This entry covers 6 crystals of space group I4/m that contain sulfur. Their elastic constant C12, elastic constant C33, elastic constant C11 and lattice parameter a were calculated with PET-OMAD-S, using UPET.

```
crystal	C12 (GPa)	C33 (GPa)	C11 (GPa)	a (Å)
Tl2TeS4	-8.1	34	31	7.386
Ba2CaReS6	44.5	89	74	6.864
Sr2MgWS6	44.1	112	96	6.537
Sn4S5	27.6	120	88	8.786
Mg5TeS4	37.2	124	127	8.424
Ti5S4	85.2	196	165	9.358
```

In this table, the elastic constant C33 tends to be higher where the lattice parameter a is larger. Compare Tl2TeS4 with Sr2MgWS6. The lattice parameter a of Tl2TeS4 is larger, at 7.386 Å versus 6.537 Å. Its elastic constant C33, at 34 GPa versus 112 GPa, is lower all the same. Ti5S4 has the largest lattice parameter a in the table, at 9.358 Å. Sr2MgWS6 has the smallest, at 6.537 Å.